The table lists the Young's modulus, Grüneisen parameter, longitudinal speed of sound and entropy at 298 K of 12 crystals of three elements. All values were calculated with PET-OMAD-S in UPET.

| crystal | Young's modulus (GPa) | Grüneisen parameter at 300 K | longitudinal speed of sound (km/s) | entropy at 298 K (J/(K·mol of atoms)) |
|---|---|---|---|---|
| SnPb2S3 (P-3m1) | 65.6 | 2.84 | 3.53 | 45 |
| YCu2Pb (Heusler) | 74.0 | 2.26 | 3.51 | 44 |
| ZrSnS4 (I-4) | 15.7 | 0.65 | 2.42 | 36 |
| AlCuPt (Imm2) | 163.6 | 2.36 | 4.64 | 33 |
| RuAsS (P2_1/c) | 249.0 | 1.30 | 6.34 | 23 |
| Ti3AlC (Pm-3m) | 228.5 | 1.10 | 7.97 | 21 |
| Hf3TiC4 (Pm-3m) | 387.5 | 1.73 | 6.32 | 19 |
| TiZnO3 (R-3) | 147.4 | 1.69 | 6.99 | 19 |
| AlMoB (Cmcm) | 343.3 | 1.55 | 7.76 | 17 |
| AlBP2 (R3m) | 158.0 | 0.58 | 8.48 | 17 |
| Sc3AlN4 (Imm2) | 199.2 | 1.47 | 8.59 | 15 |
| ScAl3N4 (Cm) | 203.1 | 0.72 | 9.15 | 12 |

The entropy at 298 K spans from 12 J/(K·mol of atoms) for ScAl3N4 to 45 J/(K·mol of atoms) for SnPb2S3. In most cases, where the entropy at 298 K is higher, the longitudinal speed of sound is lower. Not all pairs follow the trend. SnPb2S3 has a higher entropy at 298 K than ZrSnS4 (45 J/(K·mol of atoms) vs. 36 J/(K·mol of atoms)). Its longitudinal speed of sound is higher, though: 3.53 km/s vs. 2.42 km/s. Split the table by whether the crystals contain sulfur. The 3 that do have a mean entropy at 298 K of 35 J/(K·mol of atoms). The others have 22 J/(K·mol of atoms).